Calculations with r2SCAN in VASP 6.6.1 supply the band gap on the k-point mesh and maximum atomic spin moment of 17 crystals of space group Imma, which the following table sets side by side. Before these calculations, PBE+U relaxes the crystal structures. Zero stands for any gap under 0.1 eV.

| crystal | gap on the k-point mesh (eV) | max. spin moment of an atom (μB) |
|---|---|---|
| SrMn2TlF7 | 3.03 | 4.62 |
| LiMnCuF4 | 1.51 | 4.61 |
| MnInCu2F7 | 0.53 | 4.60 |
| CsMnFeF6 | 0.25 | 4.54 |
| MnCo3Ge2O8 | 0.62 | 4.50 |
| VMnAlO4 | 0.67 | 4.46 |
| FeNiAu2F7 | 0.46 | 4.25 |
| TiMnCuO4 | 0.17 | 3.87 |
| CsFePdF5 | 0.30 | 3.81 |
| CaLiFe2F7 | 1.02 | 3.71 |
| MnCu2O4 | 0.00 | 3.71 |
| CrTl2CoF7 | 0.66 | 2.88 |
| RbInCoF6 | 1.63 | 2.76 |
| CsCo2F5 | 0.62 | 2.75 |
| CsBeNiF6 | 0.92 | 2.18 |
| KInNiF6 | 2.67 | 1.76 |
| NaCdNi2F7 | 2.47 | 1.76 |

The band gaps on the k-point mesh scatter without a clear trend when we order the crystals by maximum atomic spin moment. Compare SrMn2TlF7 and MnInCu2F7: almost equal in maximum atomic spin moment (4.62 μB and 4.60 μB), they part ways in band gap on the k-point mesh (3.03 eV and 0.53 eV).